Elastic constant C11, longitudinal speed of sound, elastic constant C44 and Fermi velocity of crystals that contain niobium

For 14 crystals that contain niobium, the elastic constant C11, longitudinal speed of sound, elastic constant C44 and Fermi velocity were calculated with PBE in CP2K and are given in the table.

| crystal | C11 (GPa) | longitudinal speed of sound (km/s) | C44 (GPa) | mean Fermi velocity (×10⁵ m/s) |
|---|---|---|---|---|
| TaNbW2 (F-43m) | 373.32 | 4.658 | 62.4 | 6.79 |
| NbPtSi (half-Heusler) | 204.56 | 4.724 | 35.0 | 2.20 |
| Nb3W (P4/mmm) | 251.08 | 4.785 | 25.5 | 5.43 |
| Ti2NbPt (Heusler) | 283.64 | 5.152 | 58.4 | 2.74 |
| NbTeF2 (P4/mmm) | 195.92 | 5.246 | 23.1 | 4.44 |
| NbGe (rock salt) | 331.24 | 5.294 | 22.3 | 4.75 |
| NbIr3 (Cu3Au type) | 525.36 | 5.696 | 250.7 | 5.93 |
| TiNbRu2 (Heusler) | 294.42 | 5.825 | 77.4 | 3.30 |
| NbSeF2 (P4/mmm) | 218.87 | 5.922 | 25.1 | 4.67 |
| NbMo (CsCl type) | 376.98 | 5.925 | 61.0 | 8.50 |
| NbRh3 (Cu3Au type) | 395.25 | 6.369 | 180.0 | 5.05 |
| TaNbCN (P4/mmm) | 548.12 | 7.032 | 139.3 | 8.66 |
| NbSiC2 (P-4m2) | 331.02 | 7.297 | 61.8 | 3.41 |
| TiNbPC (P4/mmm) | 373.06 | 7.979 | 88.0 | 5.84 |

As a tendency, the elastic constant C44 increases with the elastic constant C11. An exception appears when NbGe is compared with NbPtSi. With an elastic constant C11 of 331.24 GPa against 204.56 GPa, NbGe has the higher elastic constant C11, while its elastic constant C44 (22.3 GPa) is lower than that of NbPtSi (35.0 GPa). A similar exception appears for NbMo relative to TiNbRu2. Its elastic constant C11 is higher (376.98 GPa against 294.42 GPa), while its elastic constant C44 is lower (61.0 GPa against 77.4 GPa). NbIr3 has the highest elastic constant C44 in the set, 250.7 GPa, while NbGe has the lowest elastic constant C44, 22.3 GPa.